Here is what I got for 10 crystals that contain oxygen. The table lists their band gap and bulk modulus, all calculated with PBEsol+D3(BJ) in the unnamed code.

| crystal | structure | band gap (eV) | bulk modulus (GPa) |
|---|---|---|---|
| GeNi2O4 | spinel | 0.6 | 219 |
| CdAl2O4 | spinel | 2.8 | 194 |
| MgCO3 | R-3c | 5.0 | 111 |
| MgO2H2 | P-3m1 | 4.6 | 63 |
| Na2O | antifluorite | 2.2 | 55 |
| ZrO2 | fluorite | 3.4 | 263 |
| ZnAl2O4 | spinel | 4.1 | 209 |
| Li2O | antifluorite | 5.0 | 92 |
| Bi4Ge3O12 | I-43d | 3.6 | 62 |
| TeO2 | P2_12_12_1 | 2.9 | 26 |

I can't see any clear relation between the band gap and the bulk modulus in this table.